Here are 7 crystals of space group P4_2/mnm with their basal-plane phonon-limited electron mobility at 300 K and lattice parameter c. The values come from r2SCAN calculations run in VASP. For the mobility, the bands were fitted to HSE06 in VASP, and the electron–phonon couplings come from a GGA in Quantum ESPRESSO.

\begin{tabular}{lrr}
\hline
crystal & basal-plane phonon-limited electron mobility at 300 K (cm²/(V s)) & c (Å) \\
\hline
MgO & 283.11 & 3.2626 \\
ZnO & 335.94 & 3.2525 \\
BeO & 404.57 & 2.6856 \\
AlP & 416.70 & 3.8931 \\
AlAs & 692.45 & 4.0328 \\
AlN & 1069.73 & 3.0981 \\
GaN & 1509.75 & 3.1894 \\
\hline
\end{tabular}

At the top end for basal-plane phonon-limited electron mobility at 300 K is GaN with 1509.75 cm²/(V s). At the bottom is MgO with 283.11 cm²/(V s). I don't see any clear relation between the basal-plane phonon-limited electron mobility at 300 K and the lattice parameter c in this table. The mean basal-plane phonon-limited electron mobility at 300 K is 341.21 cm²/(V s) among the 3 crystals that contain oxygen and 922.16 cm²/(V s) among the remaining ones.